Below you find the lattice parameter a, band gap and density of 8 crystals of space group I-42m. None of these values were measured. They were calculated with PBEsol+D3(BJ) in GPAW. The mean atomic mass is not a calculated result. It follows directly from the chemical formula.

| crystal | a (Å) | band gap (eV) | mean atomic mass (u) | density (g/cm³) |
|---|---|---|---|---|
| ZnCu2GeS4 | 5.214 | 0.50 | 49.2 | 4.593 |
| Cu2ZnSnSe4 | 5.602 | 0.00 | 78.4 | 5.923 |
| CdCu2GeSe4 | 5.679 | 0.00 | 78.5 | 5.934 |
| In2CdSe4 | 5.690 | 0.66 | 94.0 | 5.888 |
| CdCu2SnSe4 | 5.746 | 0.00 | 84.3 | 6.016 |
| In2CdSnP4 | 5.823 | 0.60 | 73.1 | 4.964 |
| In2CdSnAs4 | 6.028 | 0.00 | 95.1 | 5.817 |
| Mg2AlAuTe4 | 6.246 | 1.31 | 97.9 | 5.380 |

- The lattice parameter a and the mean atomic mass tend to move together. Where the lattice parameter a is larger, the mean atomic mass is usually higher too. A few crystals may not follow this.
- Not every crystal follows this trend. Compare In2CdSnP4 with CdCu2GeSe4. In2CdSnP4 has the larger lattice parameter a of the two, 5.823 Å against 5.679 Å. Yet its mean atomic mass is lower, 73.1 u against 78.5 u.
- Take the 4 crystals that contain copper. Their lattice parameter a averages 5.560 Å. The other crystals average 5.947 Å.